This section reports densities of states near the Fermi level of 6 crystals of space group Pm-3n, computed with PBEsol in Elk 10.4.9. Structures were taken from a prior relaxation with r2SCAN. The mean atomic mass requires no calculation beyond the formula of each crystal.

| crystal | DOS within 0.2 eV of the Fermi level (states/eV per atom) | mean atomic mass (u) |
|---|---|---|
| V3Si | 1.54 | 45 |
| Cr3Pt | 1.49 | 88 |
| Mo | 0.62 | 96 |
| V | 1.32 | 51 |
| Ta | 0.99 | 181 |
| Nb3Si | 1.35 | 77 |

In this table the density of states near the Fermi level is highest for V3Si and lowest for Mo, with values of 1.54 states/eV per atom and 0.62 states/eV per atom. A higher mean atomic mass mostly goes with a lower density of states near the Fermi level in this set. The tendency does not hold for Cr3Pt compared with V. With a higher mean atomic mass (88 u, against 51 u for V), Cr3Pt has a higher density of states near the Fermi level, 1.49 states/eV per atom against 1.32 states/eV per atom.